Calculated values of volume per atom and density for crystals of space group P6_3/mmc

Calculations with PBE in the unnamed plane-wave code yield the volume per atom and density for 10 crystals of space group P6_3/mmc. These values make up the table. The mean atomic mass in the table comes from the chemical formula, not from the calculations.

| crystal | mean atomic mass (u) | volume per atom (Å³) | density (g/cm³) |
|---|---|---|---|
| Nb2W | 123.2 | 18.09 | 11.31 |
| AlGaN | 36.9 | 13.09 | 4.68 |
| Sn3As | 107.8 | 25.67 | 6.97 |
| TiAs3 | 68.2 | 18.94 | 5.98 |
| Fe2Co3 | 57.7 | 10.81 | 8.86 |
| Ba2Re | 153.6 | 35.51 | 7.18 |
| Fe4Pt | 83.7 | 13.02 | 10.67 |
| PtH2 | 65.7 | 11.51 | 9.48 |
| Mo3N | 75.5 | 13.66 | 9.17 |
| Hf5H2 | 127.8 | 16.98 | 12.50 |

On the whole, the crystals with the larger volume per atom are also those with the higher mean atomic mass. One exception is AlGaN. Its volume per atom of 13.09 Å³ exceeds the 11.51 Å³ of PtH2, but its mean atomic mass (36.9 u) is lower than that of PtH2 (65.7 u).

The comparison of Sn3As and Hf5H2 likewise runs against the tendency. Sn3As has a volume per atom of 25.67 Å³, which is larger than the 16.98 Å³ of Hf5H2. Its mean atomic mass of 107.8 u is nevertheless lower than the 127.8 u of Hf5H2. The volume per atom hardly separates AlGaN (13.09 Å³) from Fe4Pt (13.02 Å³). The mean atomic mass does, with 36.9 u against 83.7 u.